The values in this table are calculated minimum direct gap, effective hole mass and density for 14 crystals of three elements, obtained with r2SCAN as implemented in GPAW 26.7.0. No calculation is needed for the mean atomic mass, which follows from the formula.

| crystal | structure | minimum direct gap (eV) | hole mass (mₑ) | mean atomic mass (u) | density (g/cm³) |
|---|---|---|---|---|---|
| LiGaSe2 | I-42d | 2.7 | 0.490 | 59 | 4.16 |
| BaTiO3 | cubic perovskite | 2.3 | 1.151 | 47 | 6.03 |
| TlBiSe2 | R-3m | 0.4 | 0.154 | 143 | 7.89 |
| SiGeO4 | P-42_1m | 3.9 | 1.306 | 27 | 5.31 |
| Hf2SnO6 | P-3m1 | 3.7 | 0.960 | 64 | 9.76 |
| HfSi2C3 | P3m1 | 0.8 | 0.380 | 45 | 6.13 |
| SrMgS2 | P4/mmm | 2.3 | 0.502 | 44 | 3.13 |
| SnSeS | I2_12_12_1 | 2.0 | 0.591 | 77 | 4.17 |
| In2HgSe4 | I-4 | 1.1 | 0.270 | 107 | 6.03 |
| Al2CdTe4 | I-4 | 2.2 | 0.392 | 97 | 4.88 |
| Al5AsP4 | Cm | 2.2 | 0.384 | 33 | 2.63 |
| BeHgS2 | R3m | 1.2 | 0.415 | 68 | 5.74 |
| ZrSi3O8 | C2/m | 3.7 | 1.604 | 25 | 4.68 |
| AlIn3O6 | R3 | 2.6 | 2.453 | 47 | 6.72 |

At 3.9 eV, the minimum direct gap of SiGeO4 is the largest in the table. The smallest is that of TlBiSe2, at 0.4 eV. Across the table, the effective hole mass tends to be larger in crystals whose minimum direct gap is larger. The tendency does not hold for LiGaSe2 and BaTiO3. Although the minimum direct gap of LiGaSe2, 2.7 eV, is larger than that of BaTiO3, 2.3 eV, its effective hole mass of 0.490 mₑ is smaller than the 1.151 mₑ of BaTiO3. Of the crystals, 5 contain oxygen. Their mean minimum direct gap is 3.2 eV, compared with 1.7 eV for the remainder.